## Computed volume per atom and shear modulus of crystals that contain indium

For 13 crystals that contain indium, volume per atom and shear modulus were calculated with GFN1-xTB in tblite and are given in the table.

| crystal | volume per atom (Å³) | shear modulus (GPa) |
|---|---|---|
| In7As6P (R3) | 27.87 | 13.58 |
| In3AsP2 (Pm) | 27.02 | 20.42 |
| In4AsP3 (Cc) | 26.94 | 22.65 |
| Ga3In3AsP5 (P3m1) | 24.38 | 25.74 |
| AlGa8InAs10 (P-4) | 23.90 | 25.85 |
| Al2Ga3InAs5P (Cm) | 23.16 | 26.41 |
| Al3In3AsP5 (P3m1) | 23.85 | 26.42 |
| ScAl6Ga3In2P12 (P1) | 22.19 | 30.04 |
| Al4Ga3InAs2P6 (Cm) | 22.36 | 32.97 |
| Ga2InP3 (P3m1) | 23.45 | 34.84 |
| InP (WC type) | 20.81 | 36.21 |
| Al2Ga3InP6 (C2) | 22.53 | 36.28 |
| Ga5InP6 (Cm) | 22.91 | 37.85 |

The volume per atom ranged from 20.81 Å³ for InP to 27.87 Å³ for In7As6P. A tendency showed between shear modulus and volume per atom: as one rose, the other mostly fell. The comparison of Ga5InP6 with ScAl6Ga3In2P12 ran the other way. With 37.85 GPa against 30.04 GPa, Ga5InP6 had the higher shear modulus, yet its volume per atom of 22.91 Å³ was larger than the 22.19 Å³ of ScAl6Ga3In2P12. Crystals that contain arsenic, 8 in all, averaged 24.93 Å³ in volume per atom, against 22.38 Å³ for the remaining ones.